Here we have 7 tellurium vacancies, and for each of them the defect formation energy and gap between filled and empty levels as calculated with PBEsol. The calculations were run in GPAW 26.7.0.

\begin{tabular}{lrrrr}
\hline
crystal & crystal structure & defect & defect formation energy (eV) & gap between filled and empty levels (eV) \\
\hline
ZnCdTeSe & P3m1 & Te vacancy, cell of 35 atoms & 3.0 & 1.027 \\
Hg4TeS3 & P-43m & Te vacancy, cell of 31 atoms & 1.6 & 0.439 \\
BiSb3Te6 & – & Te vacancy (site 1 of 6), sheet, cell of 19 atoms & 1.2 & 0.422 \\
Bi3SbTe4Se2 & – & Te vacancy (next to 1 Bi and 2 Sb), sheet, cell of 19 atoms & 1.3 & 0.369 \\
AlAgSnTe4 & I-4 & Te vacancy, cell of 34 atoms & 1.5 & 0.361 \\
ScBiSb2Te6 & – & Te vacancy (site 2 of 6), sheet, cell of 19 atoms & 1.4 & 0.240 \\
SnPbTe2 & Cmmm & Te vacancy (next to 2 Pb and 4 Sn), −1\% biaxial strain in the (110) plane, cell of 31 atoms & 2.1 & 0.000 \\
\hline
\end{tabular}

The defect formation energy and the gap between filled and empty levels do not appear to be connected in any evident way here. The gap between filled and empty levels spans from 0.000 eV for the Te vacancy in SnPbTe2 up to 1.027 eV for the Te vacancy in ZnCdTeSe.

The defects carry no charge, and the energies assume that atoms are exchanged with the pure elements.